## Distance to the site's neighbours and change in volume per atom for a set of point defects in crystals that contain tellurium

The distance to the site's neighbours and change in volume per atom given below were computed for 13 point defects in crystals that contain tellurium at the PET-OMat-S level, with UPET 0.3.1 used for all runs.

<table>
<tr><th>crystal</th><th>crystal structure</th><th>defect</th><th>mean distance to neighbours (Å)</th><th>change in volume (%)</th></tr>
<tr><td>Pb4Te3Se</td><td>P4/mmm</td><td>8.33% Sb</td><td>3.20</td><td>−0.50</td></tr>
<tr><td>SnTe</td><td>rock salt</td><td>Bi-doped, cell of 32 atoms</td><td>3.20</td><td>0.21</td></tr>
<tr><td>Hg5Te4S</td><td>R3m</td><td>8.33% Cl</td><td>3.14</td><td>0.55</td></tr>
<tr><td>Zn2Cd3Te5</td><td>Imm2</td><td>10% Cl</td><td>3.03</td><td>1.96</td></tr>
<tr><td>Ge2TeSe</td><td>R3m</td><td>Bi-doped, cell of 28 atoms</td><td>3.01</td><td>0.63</td></tr>
<tr><td>GaInAg2Te4</td><td>I-4</td><td>Sn-doped, cell of 40 atoms</td><td>2.88</td><td>1.38</td></tr>
<tr><td>In2HgTe4</td><td>I-4</td><td>10% Zr</td><td>2.79</td><td>0.45</td></tr>
<tr><td>Hg3Te2S</td><td>P3m1</td><td>Ga-doped, cell of 24 atoms</td><td>2.70</td><td>−1.15</td></tr>
<tr><td>HgCdTe2</td><td>R3m</td><td>Al-doped, cell of 28 atoms</td><td>2.68</td><td>−0.95</td></tr>
<tr><td>Mg3MnTe4</td><td>P-4m2</td><td>Cu-doped, cell of 32 atoms</td><td>2.63</td><td>−1.54</td></tr>
<tr><td>Cu4Te3Se</td><td>P-6m2</td><td>As-doped, cell of 32 atoms</td><td>2.62</td><td>−1.32</td></tr>
<tr><td>B2TeS2</td><td>I4_1md</td><td>Ge-doped, cell of 30 atoms</td><td>2.37</td><td>4.37</td></tr>
<tr><td>WTeO6</td><td>R-3</td><td>Nb-doped, +1% biaxial strain in the (0001) plane, cell of 32 atoms</td><td>1.98</td><td>1.09</td></tr>
</table>

In this set of crystals, change in volume per atom and distance to the site's neighbours do not appear to be related in any clear way.